# Crystals of three elements: minimum direct gap and effective electron mass

Using PBE+D4 in VASP, I worked out the minimum direct gap and effective electron mass for 13 crystals of three elements, and these calculated values make up the table below. The geometries come from an earlier relaxation with PBEsol.

\begin{tabular}{lrrr}
\hline
crystal & structure & minimum direct gap (eV) & electron mass (mₑ) \\
\hline
InCu7O4 & C2/m & 0.5 & 0.2 \\
TlCu7O4 & C2/m & 0.6 & 0.2 \\
Cd4SiS6 & Cc & 1.6 & 0.2 \\
GaAl3N4 & Pm & 3.6 & 0.3 \\
Mg3ZnO4 & P3m1 & 2.2 & 0.3 \\
CsNa3S2 & C2/m & 2.0 & 0.3 \\
Cs3Bi2Br9 & P-3m1 & 2.5 & 0.4 \\
BeAgN & P2\_1/c & 1.4 & 0.4 \\
KBeN & Cmce & 1.7 & 0.4 \\
BeCuN & P2\_1/c & 1.1 & 0.5 \\
NaLi4F5 & I4/mmm & 8.0 & 0.8 \\
NaCu7O4 & C2/m & 0.9 & 1.6 \\
LiCu7O4 & C2/m & 1.0 & 2.5 \\
\hline
\end{tabular}

The minimum direct gap ranges from 0.5 eV for InCu7O4 up to 8.0 eV for NaLi4F5. In this table there is no clear relationship between the minimum direct gap and the effective electron mass. If the table is split into the 5 crystals that contain copper and the remainder, the mean minimum direct gap is 0.8 eV for the first group and 2.9 eV for the second.